The table we put together listed the minimum direct gap and lattice parameter a of 8 crystals of space group P312 that contain oxygen, all calculated with PBEsol in VASP 6.6.1.

| crystal | minimum direct gap (eV) | a (Å) |
|---|---|---|
| Ti3GeO8 | 3.5 | 5.7953 |
| CaZrMoO6 | 2.9 | 5.3045 |
| CaTiMoO6 | 2.8 | 5.0989 |
| SrGeTeO6 | 3.4 | 5.0963 |
| GeSnO4 | 2.5 | 5.3920 |
| CaHfMoO6 | 2.8 | 5.2732 |
| ScInCu2O4 | 1.3 | 5.6518 |
| ScAlCu2O4 | 2.2 | 5.2504 |

Put side by side, minimum direct gap and lattice parameter a showed no clear relation for these crystals. Ti3GeO8 stood out with the largest lattice parameter a of the set, 5.7953 Å, and SrGeTeO6 with the smallest lattice parameter a, 5.0963 Å.